Results for crystals that contain silver: Debye temperature, formation energy, maximum zone-centre phonon frequency without LO shift and Poisson's ratio

The table lists Debye temperature, formation energy, maximum zone-centre phonon frequency without LO shift and Poisson's ratio for 9 crystals that contain silver, calculated with MACE-MPA-0 in MACE.

| crystal | structure | elastic Debye temperature (K) | formation energy (eV/atom) | max. phonon at Γ, no LO shift (cm⁻¹) | Poisson's ratio |
|---|---|---|---|---|---|
| Ni3Ag2 | R-3m | 305.7 | 0.2170 | 255.4 | 0.3492 |
| CoAg2Sn | Pmm2 | 211.2 | 0.1841 | 175.9 | 0.3753 |
| Ta2AgAu | Pmmm | 242.9 | 0.1559 | 163.0 | 0.3610 |
| Al8CuAg3 | C222 | 266.1 | 0.0101 | 277.3 | 0.3910 |
| Al2CuAg | P3m1 | 289.1 | −0.0194 | 285.2 | 0.3600 |
| Ag2PbTe3 | Cc | 84.4 | −0.1005 | 134.7 | 0.4417 |
| LiAgGe | P6_3/mmc | 233.0 | −0.1717 | 322.1 | 0.3518 |
| Al8CoNi4Ag | P2/m | 507.9 | −0.4798 | 360.1 | 0.2694 |
| GaCd4AgO6 | P2/m | 249.1 | −1.0954 | 455.2 | 0.3851 |

The highest Debye temperature in the table belongs to Al8CoNi4Ag, at 507.9 K. At the other end is Ag2PbTe3, with 84.4 K. Crystals with a higher Debye temperature mostly have a lower Poisson's ratio. Compare Al8CuAg3 with LiAgGe. With 266.1 K, Al8CuAg3 has a higher Debye temperature than LiAgGe (233.0 K), and still its Poisson's ratio of 0.3910 is higher than that of LiAgGe, which is 0.3518. Averaged over the 3 crystals that contain aluminium, the Debye temperature is 354.4 K, against 221.1 K for the rest.